Results for crystals of three elements: shear modulus and transverse speed of sound

Below are the shear modulus and transverse speed of sound of 11 crystals of three elements. All values were calculated with PET-OMat-S in UPET 0.3.1.

| crystal | structure | shear modulus (GPa) | transverse speed of sound (km/s) |
|---|---|---|---|
| In2AuSb3 | P-3m1 | 11 | 1.2 |
| Mn2TeSe | P3m1 | 12 | 1.6 |
| CoNiSn | P3m1 | 30 | 1.8 |
| SrSnSe2 | R-3m | 26 | 2.3 |
| In3AsP2 | Imm2 | 29 | 2.5 |
| NiAgRu2 | P4/mmm | 71 | 2.5 |
| La2Al3Fe | R-3m | 39 | 2.7 |
| TaMo3N2 | C2/m | 108 | 3.1 |
| Li8NbO6 | R-3 | 41 | 3.7 |
| Hf2TaC3 | Immm | 186 | 3.8 |
| TaNb2C3 | P2/m | 163 | 4.1 |

Crystals with a higher transverse speed of sound mostly had a higher shear modulus as well. A counterexample was La2Al3Fe compared with NiAgRu2. Its transverse speed of sound of 2.7 km/s exceeded the 2.5 km/s of NiAgRu2, but its shear modulus of 39 GPa was lower than the 71 GPa of NiAgRu2.